## Density of states near the Fermi level, net spin moment per atom and surface energy for a set of films that contain iron

For 15 films that contain iron we computed the density of states near the Fermi level, net spin moment per atom and surface energy at the PBEsol level in Quantum ESPRESSO 7.5. The results are given in the following table.

| crystal | crystal structure | film | DOS within 0.2 eV of the Fermi level (states/eV per atom) | net moment per atom (μB) | surface energy (J/m²) |
|---|---|---|---|---|---|
| CrAl2FeGe2(001) | P-4m2 | 5.7 Å | 0.657 | 0.6 | 1.5 |
| Fe2CoNi(100) | I-4m2 | 6.9 Å | 1.065 | 2.0 | 2.8 |
| CrFe2(001) | Fmmm | 5.9 Å | 1.239 | 1.2 | 3.0 |
| Fe3CoNi3(100) | Imm2 | 6.2 Å | 1.165 | 1.7 | 2.7 |
| Al2FeIr(110) | Heusler | 6.2 Å | 1.113 | 0.5 | 2.3 |
| MnFe3NiPt(110) | P4mm | 5.4 Å | 1.114 | 2.3 | 2.8 |
| BaFe2As2(101) | I4/mmm | 7.5 Å | 0.849 | 0.7 | 1.0 |
| FeGe(10-10) | P6/mmm | 15.6 Å | 0.839 | 0.8 | 1.6 |
| FePd3(111) | Cu3Au type | 8.8 Å | 0.817 | 1.1 | 1.8 |
| Fe2O3(0001) | R-3c | 6.6 Å | 0.761 | 0.9 | 1.3 |
| AlFe2Co(110) | P4/mmm | 5.8 Å | 1.074 | 1.6 | 2.4 |
| ScTaFeRu(110) | P4mm | 4.4 Å | 1.262 | 0.3 | 2.4 |
| SrFeCuO3(010) | Amm2 | 5.9 Å | 0.433 | 0.6 | 0.8 |
| AlFeCoNi(110) | P4mm | 4.1 Å | 0.674 | 1.1 | 2.0 |
| FeCo3(001) | C2/c | 4.0 Å | 1.302 | 1.9 | 2.5 |

Broadly speaking, the crystals whose density of states near the Fermi level is higher are also the ones whose surface energy is higher. One exception is BaFe2As2(101) compared with AlFeCoNi(110): BaFe2As2(101) has the higher density of states near the Fermi level of the two (0.849 states/eV per atom against 0.674 states/eV per atom), yet its surface energy is lower (1.0 J/m² against 2.0 J/m²). The density of states near the Fermi level is highest for FeCo3(001) (1.302 states/eV per atom) and lowest for SrFeCuO3(010) (0.433 states/eV per atom).